Crystals that contain silver: mean nearest-neighbour distance and formation energy

Values of mean nearest-neighbour distance and formation energy for 13 crystals that contain silver are given below. They were calculated with VASP at the r2SCAN level.

```
crystal	structure	mean nearest-neighbour distance (Å)	formation energy (eV/atom)
In2Ag9Sn	P-3m1	2.95	-0.0132
Al3CuAg	Cm	2.64	-0.0283
TaAg3	Cu3Au type	2.92	0.7076
LiCdAg2	Heusler	2.83	-0.1628
Cu2Ag10Sn3Sb	Pm	2.87	0.0568
NiCu2Ag3Bi2	R3m	2.74	0.2534
CuAg2Sn	Pmn2_1	2.83	0.0802
ScAgTeS	Pmm2	2.58	-1.0641
AgSn	NiAs type	2.84	0.0936
ScInAg2S4	P222_1	2.48	-0.9363
ZnAgAuGeTe4	I-4	2.67	-0.1928
In8CuAg3	C222	2.86	-0.0278
Ag3PO3	R3c	1.93	-0.9833
```

Crystals with a higher formation energy mostly have a larger mean nearest-neighbour distance as well. NiCu2Ag3Bi2 and In2Ag9Sn go against this tendency. NiCu2Ag3Bi2 has the higher formation energy of the two (0.2534 eV/atom against −0.0132 eV/atom). Yet its mean nearest-neighbour distance is smaller: 2.74 Å against 2.95 Å.